For 12 crystals that contain cadmium, the density, Young's modulus and bulk modulus were calculated in MACE 0.3.16 at the MACE-MPA-0 level and are listed in the table. Mean atomic masses come directly from the formulas, not from the calculations.

```
crystal             density (g/cm³)  Young's modulus (GPa)  bulk modulus (GPa)  mean atomic mass (u)
Mg2ZnCdO4 (C2)                 5.60                    173               142.8                  36.3
Cd2SiGeO6 (R-3)                6.91                    253               201.9                  42.2
MnCdGeO4 (Imma)                5.70                    133               130.2                  43.4
Zn3CdO4 (Cm)                   5.75                     86               113.5                  46.6
MgZnCd2O4 (Cm)                 5.40                     73                99.7                  47.3
Zn3CdSn2O8 (Imm2)              6.28                    126               134.8                  48.1
MnCdSn2O6 (R3)                 6.40                    128               139.2                  50.1
ZnGaIn3CdO8 (R3m)              6.46                    131               132.5                  51.4
CdZnS2 (I-42d)                 4.37                     62                59.4                  60.5
LiLaCdP2 (Pmmm)                5.25                     70                61.8                  64.0
La2CdSi (Amm2)                 6.00                     56                44.9                 104.6
MgHf2CdFe4Re4 (P1)            12.99                    178               169.0                 121.8
```

The Young's modulus and the bulk modulus tend to rise together: where the Young's modulus is higher, the bulk modulus is usually higher. MnCdGeO4 goes against this tendency. Its Young's modulus is higher than that of Zn3CdSn2O8 (133 GPa against 126 GPa), yet its bulk modulus is lower (130.2 GPa against 134.8 GPa). The mean bulk modulus is 136.8 GPa for the 8 crystals that contain oxygen and 83.8 GPa for all others.